**Table of calculated lattice parameter a and density: crystals of space group P1 that contain oxygen**

Below are 6 crystals of space group P1 that contain oxygen, each with its lattice parameter a and density as calculated with PBE+U in SIESTA 5.4.2.

| crystal | a (Å) | density (g/cm³) |
|---|---|---|
| CrWMo2O12 | 4.04 | 4.67 |
| Ge2SnS2O4 | 4.97 | 3.95 |
| ZrGe2S2O4 | 4.97 | 3.72 |
| TiGe2S2O4 | 5.02 | 3.25 |
| NaLi3VInO6 | 5.10 | 3.28 |
| Na3LiVInO6 | 5.22 | 3.06 |

- Where the density is higher, the lattice parameter a is mostly smaller.
- The tendency does not hold between NaLi3VInO6 and TiGe2S2O4: the density is 3.28 g/cm³ for NaLi3VInO6 and 3.25 g/cm³ for TiGe2S2O4, but the lattice parameter a is 5.10 Å for NaLi3VInO6 and 5.02 Å for TiGe2S2O4, so NaLi3VInO6 has the larger lattice parameter a.
- CrWMo2O12 marks the lower end of the lattice parameter a values with 4.04 Å, and Na3LiVInO6 the upper end with 5.22 Å.